Listed here are the ionisation energy and minimum direct gap of 8 films with (110) faces. Each value was computed with PBEsol in VASP 6.6.1. The geometries come from an earlier relaxation with LDA.

| crystal | crystal structure | film | ionisation energy (eV) | minimum direct gap (eV) |
|---|---|---|---|---|
| ZnGeAs2(110) | – | 8 Å, As at the surface | 4.90 | 0.9 |
| GaAs(110) | Pa-3 | 12.2 Å | 4.60 | 0.2 |
| Zn2Ge2As3P(110) | – | 8 Å, P at the surface | 5.04 | 0.9 |
| AlAgTe2(110) | I-42d | 13.2 Å | 5.34 | 1.6 |
| RbKCl2(110) | P4/mmm | 6.3 Å | 6.01 | 4.9 |
| TiO2(110) | rutile | 6.4 Å | 7.50 | 2.4 |
| ZrO2(110) | I4_1/amd | 7.0 Å | 5.83 | 3.3 |
| SrF2(110) | fluorite | 12.0 Å | 6.48 | 5.7 |

Crystals with a larger minimum direct gap mostly have a higher ionisation energy too. An exception is RbKCl2(110). It has a larger minimum direct gap than TiO2(110) (4.9 eV and 2.4 eV), yet a lower ionisation energy (6.01 eV and 7.50 eV).

The minimum direct gap is largest for SrF2(110) (5.7 eV) and smallest for GaAs(110) (0.2 eV). The 3 crystals that contain arsenic have a mean minimum direct gap of 0.7 eV. The rest average 3.6 eV.